The table below lists the ionisation energy, band gap and electron affinity of 7 films that contain oxygen, which we calculate with vdW-DF-cx in VASP. A relaxation with PBE provides the crystal structures for these calculations.

| crystal | crystal structure | film | ionisation energy (eV) | band gap (eV) | electron affinity (eV) |
|---|---|---|---|---|---|
| LaYO3(11-20) | P3m1 | 7.6 Å | 4.303 | 2.4 | 1.9 |
| MgTiO3(0001) | R-3 | 18.7 Å | 4.428 | 2.1 | 2.4 |
| ZrO2(100) | P4_2/nmc | 5.4 Å | 5.059 | 2.6 | 2.4 |
| HfTiO4(010) | Pc | 10.0 Å | 7.338 | 2.9 | 4.4 |
| Cu2O(111) | Pn-3m | 7.5 Å | 5.023 | 0.5 | 4.5 |
| ZnO(10-10) | wurtzite | 11.4 Å | 5.955 | 0.9 | 5.1 |
| In2O3(010) | Pbcn | 11.2 Å | 6.498 | 0.2 | 6.2 |

Most crystals that have a higher ionisation energy also show a larger electron affinity. Compare HfTiO4(010) with ZnO(10-10): HfTiO4(010) has the higher ionisation energy, 7.338 eV against 5.955 eV, while its electron affinity of 4.4 eV is smaller than the 5.1 eV of ZnO(10-10). Of all crystals in the table, HfTiO4(010) has the highest ionisation energy (7.338 eV) and LaYO3(11-20) the lowest (4.303 eV).